For 10 crystals that contain tin, the minimum direct gap and effective electron mass were calculated at the PBEsol level in GPAW. The results are tabulated below. Structural relaxation had been done separately, with PBE. The mean atomic mass was not a result of the calculations. It followed from the chemical formula.

\begin{tabular}{lrrrr}
\hline
crystal & structure & mean atomic mass (u) & minimum direct gap (eV) & electron mass (mₑ) \\
\hline
SnSiO4 & P6\_3mc & 35.1 & 2.8 & 0.47 \\
SnSiO4 & R-3m & 35.1 & 2.4 & 0.54 \\
SnO2 & C222\_1 & 50.2 & 2.0 & 0.49 \\
GeSnN2 & Ima2 & 54.8 & 1.5 & 0.27 \\
SnPbO3 & C2/m & 74.8 & 1.4 & 0.35 \\
GeSnO4 & P2/c & 42.6 & 1.2 & 0.17 \\
SiGe2Sn3N8 & Pm & 45.8 & 0.8 & 0.19 \\
Ge2SnN4 & R3m & 45.7 & 0.7 & 0.12 \\
SnO2 & rutile & 50.2 & 0.6 & 0.16 \\
CsSnI3 & P4/mbm & 126.5 & 0.6 & 0.12 \\
\hline
\end{tabular}

The 3 crystals that contain silicon had a mean minimum direct gap of 2.0 eV, the others one of 1.1 eV. A larger effective electron mass mostly went together with a larger minimum direct gap. The trend did not hold for SnO2 (rutile) compared with Ge2SnN4. Although SnO2 (rutile) had the larger effective electron mass (0.16 mₑ versus 0.12 mₑ), its minimum direct gap (0.6 eV) was smaller than that of Ge2SnN4 (0.7 eV).